Below are transverse speed of sound, minimum direct gap and density for 13 crystals that contain copper. They come from calculations with r2SCAN, carried out in the unnamed plane-wave code. The mean atomic mass is fixed by the formula and is not an output of the calculations.

```
crystal,structure,transverse speed of sound (km/s),mean atomic mass (u),minimum direct gap (eV),density (g/cm³)
GaCuO2,P6_3/mmc,3.25,41.32,2.19,6.302
AlInCu2O4,P-3m1,2.98,41.61,1.83,5.880
LaInCu2O4,C2/m,2.17,55.60,1.57,5.805
AlGaCu2O4,P-3m1,3.64,35.97,2.65,5.749
ScGaCu2O4,P-3m1,3.17,38.22,2.06,5.376
ZnCu2SiSe4,I-4,2.46,67.06,1.12,5.269
CuBr,zinc blende,1.47,71.72,0.90,5.266
Rb2CuAuO2,C2/m,1.23,77.24,1.33,5.031
In2Cu2SeS3,C2,2.29,66.49,0.29,5.019
CuInS2,P-4m2,2.39,60.62,0.32,4.745
Cu2S,Pn-3m,0.61,53.05,1.66,4.474
ZnGa2CdCu2S6,P1,2.69,53.06,0.81,4.452
ZnCu2GeS4,I-42m,2.90,49.17,0.77,4.409
```

The highest transverse speed of sound in the table belongs to AlGaCu2O4 (3.64 km/s), the lowest to Cu2S (0.61 km/s). There is a tendency for the transverse speed of sound to go down as the mean atomic mass goes up, with some exceptions. The tendency does not hold for ZnCu2SiSe4 and Cu2S. Although ZnCu2SiSe4 has the higher mean atomic mass, 67.06 u compared with 53.05 u, its transverse speed of sound of 2.46 km/s is higher than the 0.61 km/s of Cu2S. The mean transverse speed of sound is 3.19 km/s for the 4 crystals that contain gallium and 2.06 km/s for the rest. With mean atomic masses of 53.05 u and 53.06 u, Cu2S and ZnGa2CdCu2S6 are close in mean atomic mass, yet the transverse speed of sound is 0.61 km/s for Cu2S and 2.69 km/s for ZnGa2CdCu2S6.